Calculated mean nearest-neighbour distance and density of crystals of space group Fmm2

We consider 12 crystals of space group Fmm2. Their mean nearest-neighbour distance and density, given in the table, are results of PBEsol calculations carried out in VASP. It should be kept in mind that the mean atomic mass follows from the formula alone and is not a computed result.

| crystal | mean nearest-neighbour distance (Å) | density (g/cm³) | mean atomic mass (u) |
|---|---|---|---|
| Si3Ge | 2.3611 | 2.99 | 39.2 |
| Al3InCu2 | 2.5635 | 5.70 | 53.8 |
| Cd2GeSnP4 | 2.4210 | 4.75 | 67.5 |
| Zr3MoSi2 | 2.6734 | 6.76 | 71.0 |
| CdCu2SnSe2S2 | 2.3664 | 5.39 | 72.5 |
| Ga2In2Se3S | 2.5543 | 5.52 | 79.8 |
| Cs2Ni3P2I2 | 2.5894 | 4.92 | 84.2 |
| CdCu2SnTe2S2 | 2.4258 | 5.65 | 84.7 |
| Co5Ir3Mo8 | 2.6073 | 12.76 | 102.4 |
| Ga2In2Te3Se | 2.7336 | 6.24 | 103.9 |
| SnPb3TeSe2S | 2.9757 | 7.71 | 132.2 |
| Ag2Hg4Pd3 | 2.8072 | 14.05 | 148.6 |

On the whole, crystals with a higher density also have a larger mean nearest-neighbour distance. One exception is CdCu2SnTe2S2. Its density of 5.65 g/cm³ exceeds the 4.92 g/cm³ of Cs2Ni3P2I2, while its mean nearest-neighbour distance, at 2.4258 Å, is smaller than that of Cs2Ni3P2I2, at 2.5894 Å. The tendency also fails for Co5Ir3Mo8 compared with Ga2In2Te3Se. The density of Co5Ir3Mo8 is higher, 12.76 g/cm³ as opposed to 6.24 g/cm³, yet Co5Ir3Mo8 has the smaller mean nearest-neighbour distance, 2.6073 Å as against 2.7336 Å. The density is highest for Ag2Hg4Pd3, which reaches 14.05 g/cm³, and lowest for Si3Ge, which has 2.99 g/cm³.

Calculations such as these cannot tell us whether every crystal listed can actually be made, and some are known only on paper.